### Table of crystals that contain sulfur with their band gap and volume per atom

This covers 10 crystals that contain sulfur. The band gap and volume per atom in the table were all obtained from rVV10 calculations in VASP 6.6.1.

```
crystal,band gap (eV),volume per atom (Å³)
ReSnSeS3 (P3m1),0.00,22.1
NbVS4 (P-6m2),0.00,19.1
NbSn3S8 (P-3m1),0.00,23.2
Zn2SeS (P-4m2),1.19,22.1
GaTlSeS (P-6m2),0.00,27.2
WMo3Te4S4 (P3m1),0.00,22.3
BeSnS2 (P-6m2),1.22,24.7
ZrTiS4 (P-3m1),0.24,21.3
ZnSnS2 (P-6m2),0.45,27.9
WMoS4 (P-3m1),0.82,18.6
```

I don't see any clear relation between the band gap and the volume per atom in this table.